**A table of electron affinity, ionisation energy and band gap for films with (11-20) faces**

This table covers 9 films with (11-20) faces. For each, it gives the electron affinity, ionisation energy and band gap, calculated with vdW-DF2 in SIESTA. We used structures relaxed with PBE.

| crystal | crystal structure | film | electron affinity (eV) | ionisation energy (eV) | band gap (eV) |
|---|---|---|---|---|---|
| K2HCl(11-20) | R-3m | 8.6 Å | 0.76 | 4.123 | 3.36 |
| KCaCO3F(11-20) | P-6m2 | 10.3 Å | 1.97 | 5.893 | 3.92 |
| Na3ICl2(11-20) | P-3m1 | 8.5 Å | 2.49 | 5.701 | 3.21 |
| LiNbO3(11-20) | R3c | 5.2 Å | 3.78 | 7.051 | 3.28 |
| Ga2SbAs(11-20) | P3m1 | 8.4 Å | 4.04 | 5.010 | 0.97 |
| B2PN(11-20) | R3m | 8.7 Å | 4.55 | 5.226 | 0.68 |
| MnCdTe2(11-20) | R3m | 6.9 Å | 4.57 | 4.724 | 0.15 |
| Al5As3P2(11-20) | R3m | 6.0 Å | 4.86 | 5.440 | 0.58 |
| ZnGeN2(11-20) | R3m | 9.7 Å | 5.39 | 5.665 | 0.27 |

- The band gap is largest for KCaCO3F(11-20), at 3.92 eV, and smallest for MnCdTe2(11-20), at 0.15 eV.
- A trend links the two properties. When the band gap is larger, the electron affinity is usually smaller.
- Compare KCaCO3F(11-20) with K2HCl(11-20). The band gap of KCaCO3F(11-20) is larger, at 3.92 eV against 3.36 eV. But its electron affinity is larger, at 1.97 eV against 0.76 eV.